### Table of lattice parameter a and formation energy for crystals of space group P6_3mc that contain germanium

This table holds calculated lattice parameter a and formation energy for 10 crystals of space group P6_3mc that contain germanium, obtained with PET-OMat-S in UPET 0.3.1.

```
crystal  a (Å)  formation energy (eV/atom)
LaAuGe    4.54                       -0.90
YAuGe     4.46                       -0.85
LuAuGe    4.43                       -0.78
ScAuGe    4.37                       -0.73
Ge3Sn     4.24                        0.05
GePb2C    4.10                        0.98
SiGe3     4.01                        0.02
GeSn2C    3.96                        0.64
Ge3C      3.64                        0.55
Si3GeC2   3.20                        0.18
```

Of all entries, the formation energy was highest for GePb2C (0.98 eV/atom) and lowest for LaAuGe (-0.90 eV/atom). Crystals with a larger lattice parameter a mostly had a lower formation energy. GePb2C and Si3GeC2 went against this. GePb2C had the larger lattice parameter a, 4.10 Å against 3.20 Å, but its formation energy, 0.98 eV/atom, was higher than the 0.18 eV/atom of Si3GeC2.